Distance to the site's neighbours and substitution energy of gallium-doped crystals that contain carbon: calculated values

Below, 9 gallium-doped crystals that contain carbon are listed together with their distance to the site's neighbours and substitution energy, which were obtained from PBEsol calculations in VASP.

```
crystal	crystal structure	defect	mean distance to neighbours (Å)	substitution energy (eV)
SiCO4	P2_1	Ga-doped, cell of 24 atoms	1.828	-1.1
MoSiC2	P-4m2	Ga-doped, cell of 32 atoms	2.050	-0.9
Si2GeC	R3m	Ga-doped, cell of 28 atoms	2.182	-0.9
Si3GeSnC3	P3m1	Ga-doped, cell of 32 atoms	2.295	-0.4
Si3SnC4	P-43m	Ga-doped, cell of 32 atoms	2.001	-0.1
Si2GeSnC2	P3m1	Ga-doped, cell of 24 atoms	2.307	-0.1
Hf2SnC	P6_3/mmc	Ga-doped, cell of 32 atoms	3.148	0.0
TaSi5C6	P3m1	Ga-doped, cell of 48 atoms	1.996	1.7
SiC	P6_3mc	Ga-doped, cell of 32 atoms	1.989	2.5
```

For Ga-doped SiC a substitution energy of 2.5 eV was obtained, the highest in the set, and for Ga-doped SiCO4 one of -1.1 eV, the lowest. Across these crystals, the substitution energy gives no clear indication of the distance to the site's neighbours. Only neutral defects are treated, and the energies are stated for exchange of atoms with the pure elements.